Table of elastic constant C33 and bulk modulus for crystals that contain phosphorus

Recorded below are the elastic constant C33 and bulk modulus of 14 crystals that contain phosphorus. Every value was calculated with PET-OMAD-S using UPET.

\begin{tabular}{lrr}
\hline
crystal & C33 (GPa) & bulk modulus (GPa) \\
\hline
AlIn2Sb2P (I-4m2) & 72.28 & 51 \\
Ag3PS4 (I-42m) & 77.26 & 64 \\
GaIn3As2P2 (P-4m2) & 86.53 & 62 \\
AlIn2As2P (I-4m2) & 86.61 & 62 \\
Mg2CdAsP (P3m1) & 93.35 & 60 \\
In3SbP2 (P3m1) & 106.07 & 54 \\
In4AsP3 (R3m) & 116.27 & 62 \\
GaAlP2 (I-42d) & 119.88 & 81 \\
Al4Ga3As2P5 (R3m) & 150.63 & 77 \\
ZnAlPS (R3m) & 151.18 & 78 \\
LiPN2 (I-42d) & 208.09 & 134 \\
CaNi2P2 (I4/mmm) & 217.48 & 124 \\
Nb4PC2S (P-6m2) & 318.72 & 203 \\
Mo2AsP (P-6m2) & 407.70 & 201 \\
\hline
\end{tabular}

No crystal in the table exceeds Nb4PC2S in bulk modulus (203 GPa), and none falls below AlIn2Sb2P (51 GPa). On the whole, the elastic constant C33 is higher where the bulk modulus is higher. A departure from this is found for Ag3PS4 and In3SbP2. Although the bulk modulus of Ag3PS4 is higher (64 GPa versus 54 GPa), its elastic constant C33 is lower (77.26 GPa versus 106.07 GPa). A mean bulk modulus of 58 GPa is found for the 5 crystals that contain indium, and of 114 GPa for the rest.